Calculations with PBEsol in the unnamed plane-wave code supply the shortest interatomic distance and band gap of 17 crystals of four elements, which the following table sets side by side.

```
crystal,shortest distance (Å),band gap (eV)
NaRhS2O8 (C2/m),1.446,1.4
CsLiWO4 (I-4),1.781,4.8
Cs2AlTlH6 (Fm-3m),1.788,0.8
AlZnInO4 (R3m),1.880,1.8
Sr2CrOsO6 (R-3),1.926,0.2
K2NaInF6 (Fm-3m),2.071,5.4
Rb2LiTlF6 (Fm-3m),2.080,3.6
LaFePO (P4/nmm),2.203,0.0
ZnCu2GeS4 (I-4),2.256,0.6
LaFeAsO (P4/nmm),2.307,0.0
LaCuSeO (P4/nmm),2.356,1.4
RbLiZnS2 (I-4m2),2.379,2.5
Cu2ZnSnSe4 (I-4),2.384,0.0
LiScTl2Cl6 (Fm-3m),2.455,3.7
Cs2NaScCl6 (Fm-3m),2.471,4.0
Rb2InAgCl6 (Fm-3m),2.521,0.8
Rb2LiSbCl6 (Fm-3m),2.522,2.8
```

This set of crystals reveals no clear connection between the shortest interatomic distance and the band gap. RbLiZnS2 and Cu2ZnSnSe4 have nearly the same shortest interatomic distance, 2.379 Å and 2.384 Å, but clearly different band gaps, 2.5 eV and 0.0 eV.